Listed below are the band gap, effective electron mass and volume per atom of 15 crystals of space group R3 that contain nitrogen, as calculated in VASP with PBE.

| crystal | band gap (eV) | electron mass (mₑ) | volume per atom (Å³) |
|---|---|---|---|
| Ga2InN3 | 0.7 | 0.085 | 13.1 |
| Sc5AlN6 | 0.8 | 0.494 | 13.0 |
| Zr3Sn3N8 | 1.0 | 0.295 | 15.9 |
| Hf3Ge3N8 | 1.1 | 0.317 | 13.6 |
| Ga5InN6 | 1.2 | 0.123 | 12.4 |
| Sc2AlN3 | 1.8 | 0.779 | 12.6 |
| AlGa5N6 | 2.1 | 0.186 | 11.6 |
| Zr3Si3N8 | 2.4 | 0.959 | 12.0 |
| Al4GaInN6 | 2.5 | 0.236 | 11.6 |
| Sc3Al2GaN6 | 2.7 | 0.285 | 12.8 |
| Hf3Si3N8 | 2.8 | 0.913 | 11.8 |
| Si3Ge3N8 | 2.8 | 0.338 | 10.7 |
| Al5GaN6 | 3.6 | 0.281 | 10.8 |
| ScAl5N6 | 3.8 | 0.306 | 11.2 |
| Al5BN6 | 4.3 | 0.339 | 9.8 |

- Of the crystals in the table, Zr3Sn3N8 has the largest volume per atom (15.9 Å³) and Al5BN6 the smallest (9.8 Å³).
- As a general tendency, rather than a rule, the crystals with a larger volume per atom are those with a smaller band gap.
- The tendency does not hold for Sc3Al2GaN6 and AlGa5N6. The volume per atom is 12.8 Å³ for Sc3Al2GaN6 and 11.6 Å³ for AlGa5N6, but the band gap of Sc3Al2GaN6, 2.7 eV, is larger than the 2.1 eV of AlGa5N6.
- Although the volume per atom of Sc5AlN6 (13.0 Å³) is close to that of Sc3Al2GaN6 (12.8 Å³), the two differ markedly in band gap, with 0.8 eV and 2.7 eV.

Measured band gaps are usually larger than those calculated with PBE.